### Shear modulus, lattice parameter c and bulk modulus of crystals of space group Fmm2 that contain nitrogen: calculated values

Calculations with PET-OMat-S in UPET gave the shear modulus, lattice parameter c and bulk modulus of 9 crystals of space group Fmm2 that contain nitrogen, which the table reports. The mean atomic mass follows from the chemical formula and is not a result of the calculations.

| crystal | shear modulus (GPa) | c (Å) | mean atomic mass (u) | bulk modulus (GPa) |
|---|---|---|---|---|
| GaIn3As2N2 | 33.18 | 11.0907 | 74 | 76.2 |
| Ga3InAs2N2 | 41.58 | 10.6462 | 63 | 85.8 |
| Al2Ga2P3N | 54.91 | 10.3647 | 38 | 92.7 |
| In8AsN7 | 46.77 | 10.3181 | 68 | 104.3 |
| Al2B2P3N | 82.61 | 9.8445 | 23 | 133.6 |
| Al2Ga2PN3 | 84.29 | 9.2958 | 33 | 138.8 |
| Y2Sc4GaInN8 | 95.05 | 13.1910 | 41 | 157.6 |
| Cr2WMoN4 | 144.18 | 9.6184 | 55 | 333.6 |
| TaV7N8 | 248.79 | 9.6065 | 41 | 347.7 |

Of all entries, TaV7N8 has the highest bulk modulus (347.7 GPa) and GaIn3As2N2 the lowest bulk modulus (76.2 GPa). Crystals with a higher bulk modulus tend to have a higher shear modulus. The tendency does not hold for In8AsN7 compared with Al2Ga2P3N. Although the bulk modulus of In8AsN7 is higher, at 104.3 GPa against 92.7 GPa, its shear modulus of 46.77 GPa is lower than the 54.91 GPa of Al2Ga2P3N. Averaged over the 5 crystals that contain gallium, the bulk modulus is 110.2 GPa. For the remaining crystals it is 229.8 GPa.